Computed lattice parameter a and formation energy of crystals of space group Pm that contain molybdenum

Listed below are 8 crystals of space group Pm that contain molybdenum together with their lattice parameter a and formation energy. These quantities were computed with LDA, and the calculations were run in the unnamed plane-wave code.

```
crystal      a (Å)  formation energy (eV/atom)
Hf5WMo2N8   5.0989                     -1.4808
Zr4W3MoSi8  6.6397                     -0.4870
Hf3W3Mo2N8  5.0287                     -1.1902
W3Mo5N8     4.8870                     -0.7290
HfW2MoN4    4.9853                     -0.9872
Hf4W3MoSi8  6.2327                     -0.4427
Ti4W3MoSi8  5.9419                     -0.4723
Nb2PtIrMo4  4.9786                     -0.2255
```

The lattice parameter a ranges from 4.8870 Å for W3Mo5N8 to 6.6397 Å for Zr4W3MoSi8. The formation energy does not follow the lattice parameter a in any recognizable way across the crystals listed. For the crystals Ti4W3MoSi8 5.9419 Å, Zr4W3MoSi8 6.6397 Å, Hf4W3MoSi8 6.2327 Å, related by substitution of one element down a group of the periodic table, the lattice parameter a follows no monotonic course.